**Calculated mean nearest-neighbour distance and density: crystals that contain oxygen**

This table gives calculated values of the mean nearest-neighbour distance and density for 10 crystals that contain oxygen. All values come from PET-MAD-S 1.6 calculations run in UPET 0.3.1.

```
crystal,structure,mean nearest-neighbour distance (Å),density (g/cm³)
ThO2,Pnma,2.36,10.930
CaSn2PbO6,Pmm2,2.12,7.161
Hf3NbO8,C222,2.05,7.541
Ba2SrSO6,Fm-3m,2.00,5.979
NbO2,I4_1/a,1.95,5.899
ZrWO5,Pmm2,1.88,6.311
WO3,P4/nmm,1.82,6.929
TiO2,Fd-3m,1.81,1.830
V2Zn2O7,C2/m,1.76,4.307
SnSiO4,Cc,1.67,3.405
```

The mean nearest-neighbour distance and the density tend to move together in this table, although not every pair of crystals follows the pattern. One exception is Ba2SrSO6, whose mean nearest-neighbour distance of 2.00 Å is larger than the 1.82 Å of WO3, whilst its density, 5.979 g/cm³, is lower than 6.929 g/cm³. A close mean nearest-neighbour distance does not mean a close density. For WO3, the mean nearest-neighbour distance is 1.82 Å and the density 6.929 g/cm³, for TiO2 the mean nearest-neighbour distance is 1.81 Å and the density 1.830 g/cm³.